The table lists the Fermi velocity and density of states near the Fermi level of 7 crystals of space group P2_1/m, which we calculate with PBE in Elk 10.4.9. All crystal structures are relaxed beforehand with PBEsol.

\begin{tabular}{lrr}
\hline
crystal & mean Fermi velocity (×10⁵ m/s) & DOS within 0.2 eV of the Fermi level (states/eV per atom) \\
\hline
TiMo & 3.296 & 1.132 \\
WMo & 7.403 & 0.514 \\
HfNb & 2.982 & 1.339 \\
NbV & 3.164 & 1.560 \\
TaNb & 4.280 & 1.340 \\
NbMo & 6.540 & 0.623 \\
ZrNb & 3.176 & 1.456 \\
\hline
\end{tabular}

In most cases, the crystal with the higher Fermi velocity has the lower density of states near the Fermi level. Compared with HfNb, ZrNb has a higher Fermi velocity (3.176 ×10⁵ m/s against 2.982 ×10⁵ m/s) but a higher density of states near the Fermi level (1.456 states/eV per atom against 1.339 states/eV per atom), contrary to the trend.